Table of elastic constant C12, transverse speed of sound and longitudinal speed of sound, crystals of two elements

The table below lists elastic constant C12, transverse speed of sound and longitudinal speed of sound for 12 crystals of two elements, calculated with r2SCAN+D3(BJ) in VASP.

| crystal | structure | C12 (GPa) | transverse speed of sound (km/s) | longitudinal speed of sound (km/s) |
|---|---|---|---|---|
| SiC | zinc blende | 137.47 | 8.0 | 12.48 |
| BP | zinc blende | 75.98 | 7.7 | 11.68 |
| BAs | zinc blende | 69.34 | 5.2 | 7.93 |
| RuSe2 | Pa-3 | 60.02 | 3.6 | 6.03 |
| AlAs | zinc blende | 58.29 | 3.5 | 6.10 |
| Al2Au | antifluorite | 102.42 | 2.4 | 4.88 |
| InAs | zinc blende | 47.45 | 2.3 | 4.19 |
| InSb | zinc blende | 35.50 | 2.0 | 3.66 |
| LuIn3 | Cu3Au type | 44.09 | 1.8 | 3.35 |
| CdSe | wurtzite | 46.91 | 1.6 | 3.62 |
| CdTe | zinc blende | 36.82 | 1.6 | 3.26 |
| CuBr | wurtzite | 46.90 | 1.4 | 3.53 |

Crystals with a higher elastic constant C12 tend to have a higher longitudinal speed of sound as well, though not without exceptions. Al2Au and BAs do not fit the tendency. The elastic constant C12 of Al2Au is higher (102.42 GPa against 69.34 GPa), while its longitudinal speed of sound is lower (4.88 km/s against 7.93 km/s). Splitting the table, the 3 crystals that contain indium average 42.35 GPa in elastic constant C12, against 70.46 GPa for all others.